## Calculated effective hole mass and band gap across crystals that contain hafnium

For 9 crystals that contain hafnium, the table gives the effective hole mass and band gap that VASP yields at the r2SCAN level. We take the crystal structures as relaxed with PBEsol and do not relax them again.

| crystal | hole mass (mₑ) | band gap (eV) |
|---|---|---|
| HfTiN2O (Cm) | 0.82 | 1.9 |
| Hf2ZnGeO6 (R3) | 2.06 | 2.6 |
| Hf2SiGeO8 (P-1) | 1.97 | 3.5 |
| HfSi2GeO8 (P-1) | 1.56 | 3.5 |
| HfPtGe (half-Heusler) | 0.31 | 1.3 |
| Sr2HfSnO6 (P4/m) | 1.14 | 4.2 |
| HfTiPb2O6 (Amm2) | 0.56 | 2.6 |
| Hf3TeSe4S (Cm) | 0.26 | 0.4 |
| Zr2HfTiS4O4 (C2) | 0.35 | 0.8 |

At 2.06 mₑ, the effective hole mass of Hf2ZnGeO6 exceeds that of every other crystal here, and at 0.26 mₑ, the effective hole mass of Hf3TeSe4S falls below all the rest. Where the band gap is larger, the effective hole mass is usually larger too.

An exception is Sr2HfSnO6, whose band gap of 4.2 eV is larger than that of Hf2ZnGeO6 (2.6 eV), while its effective hole mass, 1.14 mₑ, is smaller than that of Hf2ZnGeO6, 2.06 mₑ. For the 4 crystals that contain germanium, the mean effective hole mass is 1.48 mₑ, while the remaining crystals average 0.63 mₑ.